The table lists the minimum optical phonon frequency, Young's modulus and bulk modulus of 8 crystals that contain silicon, calculated with MACE-MPA-0 in MACE 0.3.16.

| crystal | min. optical phonon at Γ (cm⁻¹) | Young's modulus (GPa) | bulk modulus (GPa) |
|---|---|---|---|
| SiGe2Pb3 (P3m1) | 25 | 36.8 | 37.8 |
| Si2Sn (I-4m2) | 74 | 78.0 | 71.1 |
| CoPtSi4 (I4_1/amd) | 87 | 98.8 | 156.4 |
| Ti2NiSi6 (Immm) | 64 | 169.9 | 124.6 |
| Si5GeSnC5 (P3m1) | 67 | 191.1 | 143.4 |
| HfNb2SiC2 (P3m1) | 92 | 222.6 | 195.7 |
| WSiGe (P3_212) | 105 | 346.2 | 256.1 |
| WSiGe (Ibam) | 114 | 398.1 | 234.1 |

- The Young's modulus ranges from 36.8 GPa for SiGe2Pb3 to 398.1 GPa for WSiGe (Ibam).
- Young's modulus and bulk modulus are positively correlated in this set: crystals whose Young's modulus is higher mostly have a higher bulk modulus.
- Compared with CoPtSi4, Ti2NiSi6 combines a higher Young's modulus (169.9 GPa versus 98.8 GPa) with a lower bulk modulus (124.6 GPa versus 156.4 GPa), contrary to the tendency stated above.